# Table of volume per atom, maximum zone-centre phonon frequency without LO shift, minimum optical phonon frequency and density for crystals that contain sulfur

Calculated volume per atom, maximum zone-centre phonon frequency without LO shift, minimum optical phonon frequency and density of 7 crystals that contain sulfur (AM05, VASP 6.6.1).

| crystal | structure | volume per atom (Å³) | max. phonon at Γ, no LO shift (cm⁻¹) | min. optical phonon at Γ (cm⁻¹) | density (g/cm³) |
|---|---|---|---|---|---|
| Be4S3O | P-43m | 12.127 | 699.89 | 239.36 | 2.5 |
| MgS | NiAs type | 17.536 | 410.60 | 171.78 | 2.7 |
| GeS | R3m | 19.467 | 172.54 | 103.31 | 4.5 |
| Cd2PbSe2S | P-3m1 | 23.457 | 208.25 | 49.47 | 7.3 |
| GaTlSeS | R3m | 22.392 | 246.71 | 42.20 | 7.1 |
| AgGaS2 | I-42d | 21.101 | 345.76 | 36.20 | 4.8 |
| Au2S | Pn-3m | 24.078 | 403.45 | 24.11 | 9.8 |

- As the minimum optical phonon frequency rises, the volume per atom mostly falls.
- Compared with AgGaS2, Cd2PbSe2S has the higher minimum optical phonon frequency (49.47 cm⁻¹ against 36.20 cm⁻¹), yet its volume per atom of 23.457 Å³ is larger than the 21.101 Å³ of AgGaS2.
- The minimum optical phonon frequency is highest for Be4S3O (239.36 cm⁻¹) and lowest for Au2S (24.11 cm⁻¹).